In this example, 17 point defects in crystals that contain boron are compared. Their defect formation energy and outward shift of the neighbours were calculated with PBEsol, using VASP.

```
crystal    crystal structure                                                                       defect  defect formation energy (eV)  mean outward shift of neighbours (Å)
GaPbBO4                 Pnma                                                  B vacancy, cell of 27 atoms                          10.4                                 0.340
B5SbAs4                  R3m                                   As vacancy (site 2 of 4), cell of 29 atoms                           5.8                                 0.149
Ga3B2As5                 R3m                             B-on-As antisite (site 4 of 5), cell of 30 atoms                           3.1                                -0.298
Al2InBSb4               Pmm2                          Sb vacancy (next to 2 Al and 2 B), cell of 31 atoms                           2.7                                 0.095
MoB                     Cmcm                                                 Mo vacancy, cell of 27 atoms                           2.5                                -0.057
FeNiB2                P2_1/m                                                 Fe vacancy, cell of 31 atoms                           2.3                                 0.008
AlBP2                    R3m                                                 Al vacancy, cell of 27 atoms                           2.2                                -0.322
InBSbN                   R3m                                          Sb-on-In antisite, cell of 28 atoms                           1.9                                 0.224
Hf4BN3                 Pm-3m                                                  B vacancy, cell of 31 atoms                           0.9                                 0.030
B3SbAs2                 P3m1                            Sb-on-As antisite (site 1 of 2), cell of 24 atoms                           0.9                                 0.113
CdSnB4                  Pmmm                                          Sn-on-Cd antisite, cell of 24 atoms                           0.2                                 0.021
TaMnB4                   R3m  Ta-on-Mn antisite, +1% biaxial strain in the (0001) plane, cell of 24 atoms                          -0.1                                 0.067
ScTaB4                  Pmmm                                          Sc-on-Ta antisite, cell of 24 atoms                          -0.1                                 0.004
In2BAsP2               I-4m2                                           As-on-B antisite, cell of 30 atoms                          -1.1                                 0.429
CsB3C5                  Amm2                      C-on-B antisite (next to 2 B and 1 C), cell of 36 atoms                          -1.8                                -0.096
Al3BN4                 P-42m  Al-on-B antisite, +2.4% biaxial strain in the (001) plane, cell of 32 atoms                          -2.1                                 0.226
B5As2N3                  R3m                             B-on-As antisite (site 2 of 2), cell of 40 atoms                          -2.7                                -0.244
```

The largest outward shift of the neighbours in the table is found for the As-on-B antisite in In2BAsP2 (0.429 Å), and the smallest outward shift of the neighbours for the Al vacancy in AlBP2 (-0.322 Å). If the outward shift of the neighbours and the defect formation energy of the crystals are compared, no clear pattern is found. When the mean outward shift of the neighbours is taken separately, 0.249 Å is obtained for the 3 crystals that contain indium and -0.004 Å for the others. Neutral defects are assumed, and the defect energies are calculated for atoms exchanged with the pure elements.